### Crystals that contain strontium: density and volume per atom

For 8 crystals that contain strontium, the density and volume per atom were calculated with PBEsol+D3(BJ) in VASP and are given below. The mean atomic mass follows directly from the composition and is not a calculated quantity.

| crystal | structure | mean atomic mass (u) | density (g/cm³) | volume per atom (Å³) |
|---|---|---|---|---|
| Sr2Rh | antifluorite | 92.72 | 5.223 | 29.5 |
| SrMg3 | Cu3Au type | 40.13 | 2.398 | 27.8 |
| SrCl2 | fluorite | 52.84 | 3.290 | 26.7 |
| Sr3SnO | Pm-3m | 79.51 | 5.190 | 25.4 |
| SrO | P6_3/mmc | 51.81 | 4.412 | 19.5 |
| SrAuSi3 | I4mm | 73.77 | 6.686 | 18.3 |
| SrO | rock salt | 51.81 | 5.230 | 16.4 |
| SrZrO3 | cubic perovskite | 45.37 | 5.428 | 13.9 |

A larger volume per atom mostly goes with a lower density. Compare Sr2Rh and SrCl2: volume per atom 29.5 Å³ and 26.7 Å³, density 5.223 g/cm³ and 3.290 g/cm³. Despite the larger volume per atom, Sr2Rh has the higher density. Sr2Rh has the larger volume per atom but is the denser of the two, because its atoms are heavier on average: 92.72 u against 52.84 u for SrCl2.